### Crystals with the Heusler structure: elastic constant C12, elastic constant C11, Young's modulus and lattice parameter a

The table lists 13 crystals with the Heusler structure. For each crystal it gives the elastic constant C12, elastic constant C11, Young's modulus and lattice parameter a. All values were calculated with PET-OMat-S in UPET.

| crystal | C12 (GPa) | C11 (GPa) | Young's modulus (GPa) | a (Å) |
|---|---|---|---|---|
| KNa2As | 14 | 31.9 | 28 | 7.447 |
| ScInAg2 | 76 | 91.6 | 70 | 6.797 |
| In2NiAg | 63 | 103.9 | 44 | 6.615 |
| Li2AgSn | 38 | 47.9 | 47 | 6.525 |
| NbWMo2 | 157 | 419.5 | 270 | 6.403 |
| TiAl2Ag | 87 | 119.5 | 81 | 6.400 |
| ScTaRu2 | 100 | 388.7 | 266 | 6.364 |
| Ti2AlMo | 125 | 191.9 | 126 | 6.353 |
| MnRh2Sn | 164 | 171.7 | 95 | 6.292 |
| NbAlRu2 | 146 | 382.2 | 291 | 6.197 |
| NbCo2Ag | 171 | 209.5 | 138 | 6.049 |
| Al2NiRh | 167 | 177.8 | 107 | 5.909 |
| Al2CoNi | 145 | 192.9 | 173 | 5.748 |

The largest lattice parameter a belongs to KNa2As, with 7.447 Å. The smallest belongs to Al2CoNi, with 5.748 Å. The lattice parameter a mostly falls as the elastic constant C12 grows. A few crystals may break this pattern.

An exception: NbWMo2 has an elastic constant C12 of 157 GPa, above the 125 GPa of Ti2AlMo. Its lattice parameter a, 6.403 Å, is larger than the 6.353 Å of Ti2AlMo. The 5 crystals that contain aluminium have a mean lattice parameter a of 6.121 Å. The remaining crystals average 6.561 Å.